For 8 crystals that contain nickel I have put together the Young's modulus and bulk modulus below. None of these numbers are measured. They come from PET-OMat-S calculations run in UPET.

```
crystal,structure,Young's modulus (GPa),bulk modulus (GPa)
NiIrRu,P3m1,364.97,264
Ta6NiGe2,P-62m,214.92,194
Ni4Pd,Immm,204.03,192
Fe2Co2Ni3Pt,I4mm,183.29,176
TiNiW2Ge8,Pm,168.43,114
Ni3Pd5,Cmm2,144.92,173
La2Ni5Cu5,Amm2,128.02,116
ZrNiSiGe,Pmn2_1,88.84,101
```

- On the whole, the Young's modulus goes up with the bulk modulus: where the bulk modulus is higher, the Young's modulus is mostly higher too.
- The tendency does not hold for Ni3Pd5 and TiNiW2Ge8. Although Ni3Pd5 has a higher bulk modulus (173 GPa against 114 GPa), its Young's modulus (144.92 GPa) is lower than that of TiNiW2Ge8 (168.43 GPa).
- NiIrRu has the highest Young's modulus in the table, at 364.97 GPa. The lowest Young's modulus belongs to ZrNiSiGe, at 88.84 GPa.